# Calculated densities of states near the Fermi level of crystals of two elements

We calculated the densities of states near the Fermi level of 12 crystals of two elements with r2SCAN+D3(BJ), using GPAW 26.7.0. The results are given in the table. The structures used here had been relaxed with PBEsol. Unlike the other columns, the mean atomic mass comes from the formula, not from the calculations.

\begin{tabular}{lrrr}
\hline
crystal & structure & DOS within 0.2 eV of the Fermi level (states/eV per atom) & mean atomic mass (u) \\
\hline
Ge3Sn & P-4m2 & 0.026 & 84.15 \\
Li3Ga2 & R-3m & 0.180 & 32.05 \\
Cu3Ge & Pmmn & 0.263 & 65.82 \\
LiPb & CsCl type & 0.320 & 107.07 \\
Al2Ga & C2/c & 0.358 & 41.23 \\
GaIn2 & I4/mmm & 0.372 & 99.79 \\
LiIn3 & Cu3Au type & 0.387 & 87.85 \\
Li3Cd & Fm-3m & 0.411 & 33.31 \\
BiAs & zinc blende & 0.429 & 141.95 \\
LaIn3 & Cu3Au type & 0.501 & 120.84 \\
CuF2 & P2\_1/c & 0.727 & 33.85 \\
Cu3Se2 & P-42\_1m & 0.818 & 69.72 \\
\hline
\end{tabular}

At 0.818 states/eV per atom, the density of states near the Fermi level of Cu3Se2 is the highest in the set. The density of states near the Fermi level of Ge3Sn is the lowest, at 0.026 states/eV per atom. No clear relation between the density of states near the Fermi level and the mean atomic mass is apparent in these data.